Using r2SCAN in the unnamed code, the mean nearest-neighbour distance and minimum optical phonon frequency were calculated for 14 crystals of two elements, and these values make up the table below.

```
crystal               mean nearest-neighbour distance (Å)  min. optical phonon at Γ (cm⁻¹)
Al3In (P-6m2)                                        2.85                             37.3
CuIr (Pmmn)                                          2.58                             96.3
GaN (R3m)                                            1.95                             90.3
LaMg7 (P4/mmm)                                       3.15                             68.6
Sn3N4 (P6_3/m)                                       2.03                             61.9
ZrAs (P6_3/mmc)                                      2.71                             93.0
Lu2O3 (C2/m)                                         2.18                             51.2
ThBi2 (P4/nmm)                                       3.28                             40.9
Mn3Ir (P6_3/mmc)                                     2.43                            −75.5
ThGa2 (I4_1/amd)                                     2.70                             55.5
MgSb2 (I4/mcm)                                       2.92                            −45.7
Mg2Si (antifluorite)                                 2.74                            264.6
CuSn4 (Ccce)                                         2.78                             36.1
SiSn (R-3m)                                          2.55                             61.6
```

There is no clear link between the minimum optical phonon frequency and the mean nearest-neighbour distance in the data collected here. Of all the crystals in the table, ThBi2 has the largest mean nearest-neighbour distance at 3.28 Å, while GaN has the smallest mean nearest-neighbour distance at 1.95 Å. In the table, a negative frequency stands for an imaginary one, which means that the structure is not stable in this form.